Point defects in crystals that contain lithium and their maximum atomic spin moment, gap between filled and empty levels and defect formation energy

For 6 point defects in crystals that contain lithium we ran PBEsol calculations in CP2K 2026.2. The table shows the resulting maximum atomic spin moment, gap between filled and empty levels and defect formation energy.

```
crystal,crystal structure,defect,max. spin moment of an atom (μB),gap between filled and empty levels (eV),defect formation energy (eV)
LiAlO2,P4_12_12,"Al vacancy, cell of 31 atoms",0.7,0.401,12.9
Li2SiO3,Cmc2_1,"Si vacancy, cell of 35 atoms",0.9,0.471,11.2
RbLiSe,P4/nmm,"Li-on-Se antisite, cell of 24 atoms",0.3,0.000,5.5
Li2NbSbO6,R-3,"Li vacancy, cell of 39 atoms",0.1,0.000,5.2
LiH2N,I-4,"Li vacancy (13-fold site), cell of 31 atoms",0.4,0.152,3.4
LiHS,Pmc2_1,"H vacancy (site 2 of 2), cell of 23 atoms",0.6,0.104,1.7
```

Averaged over the 3 crystals that contain oxygen, the gap between filled and empty levels is 0.291 eV, compared with 0.085 eV for the rest. On the whole, a larger gap between filled and empty levels goes with a larger maximum atomic spin moment in this table. Expect some exceptions. Compare the Li vacancy in LiH2N with the H vacancy in LiHS: the Li vacancy in LiH2N has a larger gap between filled and empty levels (0.152 eV versus 0.104 eV), and still its maximum atomic spin moment of 0.4 μB is smaller than the 0.6 μB of the H vacancy in LiHS.